Calculated values of work function and density of states near the Fermi level for 10 films that contain tungsten are given below. All runs used LDA in VASP.

```json
[
  {"crystal": "WMo2(010)", "crystal structure": "Cmmm", "film": "13.2 Å", "work function (eV)": 4.961, "DOS within 0.2 eV of the Fermi level (states/eV per atom)": 0.69},
  {"crystal": "W3Mo(010)", "crystal structure": "Cmmm", "film": "4.4 Å", "work function (eV)": 4.785, "DOS within 0.2 eV of the Fermi level (states/eV per atom)": 1.01},
  {"crystal": "W2Mo(110)", "crystal structure": "Cmme", "film": "6.4 Å", "work function (eV)": 4.595, "DOS within 0.2 eV of the Fermi level (states/eV per atom)": 1.00},
  {"crystal": "Ti5WC6(100)", "crystal structure": "C2/m", "film": "12.8 Å", "work function (eV)": 4.368, "DOS within 0.2 eV of the Fermi level (states/eV per atom)": 0.24},
  {"crystal": "TaW(100)", "crystal structure": "–", "film": "11 Å, Ta at the surface", "work function (eV)": 4.316, "DOS within 0.2 eV of the Fermi level (states/eV per atom)": 1.07},
  {"crystal": "TaWSi(010)", "crystal structure": "–", "film": "9 Å, Ta at the surface", "work function (eV)": 4.298, "DOS within 0.2 eV of the Fermi level (states/eV per atom)": 0.87},
  {"crystal": "TaNbWC3(110)", "crystal structure": "I4mm", "film": "8.8 Å", "work function (eV)": 4.146, "DOS within 0.2 eV of the Fermi level (states/eV per atom)": 0.48},
  {"crystal": "Nb2W3Mo2(100)", "crystal structure": "C2/m", "film": "14.8 Å", "work function (eV)": 4.136, "DOS within 0.2 eV of the Fermi level (states/eV per atom)": 0.72},
  {"crystal": "Ti2Ta5W7(100)", "crystal structure": "–", "film": "11 Å, Ti at the surface", "work function (eV)": 4.042, "DOS within 0.2 eV of the Fermi level (states/eV per atom)": 1.09},
  {"crystal": "Ti2W7(001)", "crystal structure": "–", "film": "14 Å, Ti at the surface", "work function (eV)": 3.714, "DOS within 0.2 eV of the Fermi level (states/eV per atom)": 0.82}
]
```

The work function ranged from 3.714 eV for Ti2W7(001) up to 4.961 eV for WMo2(010). In this table, knowing the density of states near the Fermi level of a crystal said little about its work function.